For 10 films with (10-10) faces, the table gives the ionisation energy and electron affinity that SIESTA 5.4.2 yields at the LDA level. The structures come from a prior relaxation with PBE.

| crystal | crystal structure | film | ionisation energy (eV) | electron affinity (eV) |
|---|---|---|---|---|
| MgO(10-10) | wurtzite | 8.6 Å | 5.5 | 2.8 |
| Si3Sn(10-10) | P-3m1 | 14.0 Å, H-capped | 4.3 | 4.1 |
| ZnS(10-10) | P6_3mc | 7.8 Å | 5.1 | 4.3 |
| Zn3Cd3TeSe3S2(10-10) | P31m | 18.9 Å | 5.7 | 4.5 |
| SiC(10-10) | P6_3mc | 8.0 Å, H-capped | 5.1 | 2.5 |
| Sc2AlN3(10-10) | P-3m1 | 10.8 Å | 4.1 | 3.2 |
| HgTe(10-10) | P3_221 | 11.0 Å | 5.4 | 4.3 |
| ZnSe(10-10) | wurtzite | 7.0 Å | 5.9 | 4.0 |
| Rb2SnF6(10-10) | P-3m1 | 16.1 Å | 7.5 | 2.6 |
| GaAs(10-10) | wurtzite | 17.5 Å | 5.0 | 4.4 |

We find no clear link between the electron affinity and the ionisation energy in this set.